This table gives calculated values of the band gap, electron affinity and ionisation energy for 8 films that contain germanium, with every calculation done in the unnamed code at the HSE06 level. The geometries were not relaxed as part of these calculations, but had been relaxed beforehand with r2SCAN.

| crystal | crystal structure | film | band gap (eV) | electron affinity (eV) | ionisation energy (eV) |
|---|---|---|---|---|---|
| CuGeAsSe(11-20) | R3m | 7.9 Å | 0.9 | 4.61 | 5.52 |
| Mg2Ge(110) | antifluorite | 11.2 Å | 0.6 | 3.55 | 4.13 |
| HgGeS(11-20) | P3m1 | 7.1 Å | 1.5 | 4.03 | 5.57 |
| Si6GeC(11-20) | R3m | 3.7 Å | 1.1 | 4.31 | 5.39 |
| Si2GeSn(11-20) | R3m | 6.2 Å, H-capped | 2.1 | 2.98 | 5.09 |
| Cu2GeS3(100) | Imm2 | 3.7 Å | 1.9 | 3.72 | 5.66 |
| TiNiGe(110) | half-Heusler | 11.9 Å | 0.5 | 3.78 | 4.32 |
| BaAlGeF(101) | P4/nmm | 11.6 Å | 0.2 | 2.04 | 2.25 |

- The band gap ranges from 0.2 eV for BaAlGeF(101), which has the smallest band gap, up to 2.1 eV for Si2GeSn(11-20), which has the largest band gap.
- In most cases, the crystals with a higher ionisation energy are also the ones whose band gap is larger, so the two properties tend to rise together.
- Not all crystals fit this pattern, as the case of CuGeAsSe(11-20) and Si2GeSn(11-20) shows: the ionisation energy of CuGeAsSe(11-20) is higher (5.52 eV against 5.09 eV), while its band gap is smaller (0.9 eV against 2.1 eV).